# Calculated density and volume per atom of crystals that contain tantalum

What follows is a table of 15 crystals that contain tantalum together with their density and volume per atom. The values are not measured but calculated, using PBE as implemented in VASP 6.6.1. The mean atomic mass is listed alongside the calculated values, although it follows simply from the composition given by the formula.

```
crystal             density (g/cm³)  volume per atom (Å³)  mean atomic mass (u)
Ta5W (Cmmm)                    16.8                 17.93                181.43
Ta2Si2O (P6/mmm)                7.8                 18.54                 86.81
TaO (P4/nmm)                   14.0                 11.68                 98.47
Ta2Si (P-62m)                  13.1                 16.44                129.99
TiTa2Si3 (P4/mmm)               5.7                 23.85                 82.34
Ta4Sb (I4/mmm)                 11.8                 23.79                169.11
K2Ta (cubic Laves)              4.6                 31.50                 86.38
TaSi2 (I4_1/amd)                8.1                 16.16                 79.04
Ta3B2N (P4/mmm)                12.1                 13.26                 96.41
NaTaO2 (Pmmm)                   6.7                 14.55                 58.98
TaRu2 (fluorite)               11.9                 17.85                127.70
Ta2Ru (P6/mmm)                 15.2                 16.84                154.32
TaNi3 (I4/mmm)                 12.0                 12.39                 89.26
Ta5W3 (P-1)                    17.1                 17.64                182.03
ScTa3 (P4/mmm)                 12.5                 19.54                146.95
```

The mean atomic mass and the density tend to go together: where the mean atomic mass is higher, the density is mostly higher as well. Compare Ta4Sb and TaO. Although the mean atomic mass of Ta4Sb is higher (169.11 u against 98.47 u), its density (11.8 g/cm³) is lower than the 14.0 g/cm³ of TaO. That Ta4Sb is less dense than TaO despite its heavier atoms follows from the room those atoms occupy. The volume per atom is 23.79 Å³ for Ta4Sb, compared with 11.68 Å³ for TaO, and because density equals mean atomic mass over volume per atom, this is the whole reason. Of the crystals listed, Ta5W3 has the highest density, 17.1 g/cm³, and K2Ta the lowest, at 4.6 g/cm³. Among the 4 crystals that contain silicon, the density is 8.7 g/cm³ on average, while the remaining crystals give a mean of 12.2 g/cm³.